Calculations with r2SCAN in VASP supply the Poisson's ratio, elastic constant C12, longitudinal speed of sound and lattice parameter a of 16 crystals with the antifluorite structure, which the following table sets side by side.

| crystal | Poisson's ratio | C12 (GPa) | longitudinal speed of sound (km/s) | a (Å) |
|---|---|---|---|---|
| Be2C | 0.0789 | 7.0 | 14.6 | 4.328 |
| Mg2C | 0.1560 | -1.2 | 9.3 | 5.415 |
| Mg2Pb | 0.2061 | 23.6 | 3.9 | 6.824 |
| Ca2Si | 0.2199 | 14.6 | 6.2 | 7.168 |
| Sr2Si | 0.2380 | 11.4 | 4.3 | 7.630 |
| Al2Cu | 0.2508 | 70.3 | 6.8 | 5.732 |
| Ba2Si | 0.2758 | 8.6 | 3.2 | 8.033 |
| Rb2Se | 0.3083 | 10.1 | 2.8 | 8.052 |
| Al2Co | 0.3088 | 86.5 | 6.9 | 5.608 |
| Al2Au | 0.3303 | 97.9 | 4.8 | 6.005 |
| Mg2Pd | 0.3494 | 43.3 | 4.6 | 6.262 |
| Al2Ru | 0.3521 | 106.6 | 6.1 | 5.820 |
| In2Au | 0.3539 | 57.1 | 3.2 | 6.572 |
| Al2Pd | 0.3568 | 99.8 | 5.8 | 5.900 |
| In2Pd | 0.3630 | 73.0 | 3.8 | 6.403 |
| Ga2Pd | 0.4297 | 103.4 | 4.1 | 5.921 |

Between Be2C, at 0.0789, and Ga2Pd, at 0.4297, lie the Poisson's ratios of all the other crystals. Crystals with a higher Poisson's ratio mostly have a higher elastic constant C12 as well. With a Poisson's ratio of 0.2758, Ba2Si outranks Mg2Pb at 0.2061. Its elastic constant C12, however, comes out lower: 8.6 GPa for Ba2Si against 23.6 GPa for Mg2Pb.